The table lists electron affinity and ionisation energy for 16 single layers that contain sulfur. All values were calculated with LDA in CP2K.

| crystal | electron affinity (eV) | ionisation energy (eV) |
|---|---|---|
| TiS2 | 6.24 | 6.8 |
| ZrS2 | 5.59 | 6.5 |
| PbS | 3.14 | 4.6 |
| GeS | 3.54 | 4.8 |
| Ga3Se2S | 3.78 | 6.0 |
| In12TeSe10S | 4.41 | 6.1 |
| ZrS3 | 4.99 | 6.0 |
| SnS | 3.42 | 4.8 |
| Bi4Te3S3 | 5.21 | 5.6 |
| Mo3Se2S4 | 3.98 | 5.8 |
| Sb4Se3S3 | 4.46 | 5.3 |
| GePbS2 | 3.26 | 4.6 |
| Bi2Sb2Te5S | 4.60 | 5.2 |
| Ge2TeS | 3.47 | 4.4 |
| Bi2Se2S | 5.12 | 6.0 |
| Zr3Se2S4 | 5.49 | 6.1 |

Where the ionisation energy is higher, the electron affinity is mostly larger too. In12TeSe10S does not follow this. Its ionisation energy is higher than that of Bi4Te3S3, 6.1 eV against 5.6 eV. Yet its electron affinity is smaller: 4.41 eV against 5.21 eV.